VASP 6.6.1 calculations at the optB86b-vdW level gave the volume per atom, density and formation energy of the 9 crystals of four elements listed here. Mean atomic masses are taken from the formula and were not calculated.

```
crystal	structure	volume per atom (Å³)	mean atomic mass (u)	density (g/cm³)	formation energy (eV/atom)
TiSnSe3S	Cm	23.83	72.59	5.058	-0.76
Ge4TeSeS2	Pm	23.36	70.15	4.987	-0.28
Zn2AlAgS4	I-42m	20.45	49.23	3.998	-0.88
TiTaAl5W	P4/mmm	15.84	68.45	7.177	-0.22
CuAgIrRu	P3m1	14.30	116.18	13.486	0.18
Ti3Co3Si2Ge	P-62m	13.09	49.91	6.330	-0.72
MnFeNi2Ge2	P-6m2	12.20	62.24	8.470	-0.19
Y2Sc5GaN8	C222	12.04	36.52	5.036	-1.77
MgSi2GeN4	I-4	11.52	26.14	3.769	-0.80
```

Volume per atom and mean atomic mass mostly rise together here. Compare Ge4TeSeS2 and CuAgIrRu: the volume per atom is 23.36 Å³ against 14.30 Å³, the mean atomic mass 70.15 u against 116.18 u, so Ge4TeSeS2 combines a larger volume per atom with a mean atomic mass that is lower.